Using PBE as implemented in the unnamed code, we computed the maximum atomic spin moment and density of 11 crystals of space group R3m that contain platinum, and the table shows them side by side. Some of the crystals in this list exist only on paper, and calculations of this kind do not reveal which of them can be made.

```
crystal,max. spin moment of an atom (μB),density (g/cm³)
MnCrCd2Pt2,4.1,9.71
VCrCd2Pt2,3.5,9.84
CrCd2FePt2,3.4,10.00
Mn2Fe2Co2PdPt,3.4,9.94
MnFe2Co2NiPdPt,3.4,10.30
CrCd2NiPt2,3.3,10.24
Fe2Co3Pt3,2.9,13.61
FeCoNiPt,2.8,12.08
Co3Cu2Pt3,2.0,13.86
Co3Ni2Pt3,2.0,13.96
Ni2Pd2Pt3,0.9,15.07
```

A higher density generally goes with a smaller maximum atomic spin moment here, although individual crystals may not follow it. The rule does not hold for every pair. MnFe2Co2NiPdPt has a higher density than CrCd2NiPt2 (10.30 g/cm³ against 10.24 g/cm³), yet a larger maximum atomic spin moment (3.4 μB against 3.3 μB). MnCrCd2Pt2 has the lowest density in the set, 9.71 g/cm³, while that of Ni2Pd2Pt3 is the highest, at 15.07 g/cm³. The 4 crystals that contain cadmium have a mean density of 9.95 g/cm³, against 12.69 g/cm³ for the rest.